This table gives calculated density and maximum zone-centre phonon frequency without LO shift for 9 crystals with the zinc-blende structure. The method is r2SCAN+rVV10, and the program is VASP 6.6.1.

```
crystal  density (g/cm³)  max. phonon at Γ, no LO shift (cm⁻¹)
TaGe                 8.6                                 246.4
GePb                 7.4                                 187.0
GaN                  6.1                                 547.3
CdTe                 5.7                                 140.6
InSb                 5.7                                 177.6
GeSn                 5.6                                 240.4
GaSb                 5.6                                 223.5
GaAs                 5.3                                 268.6
SiGe                 4.0                                 417.5
```

Of all entries, TaGe shows the highest density and SiGe the lowest density. The maximum zone-centre phonon frequency without LO shift does not follow the density in any clear way within this set.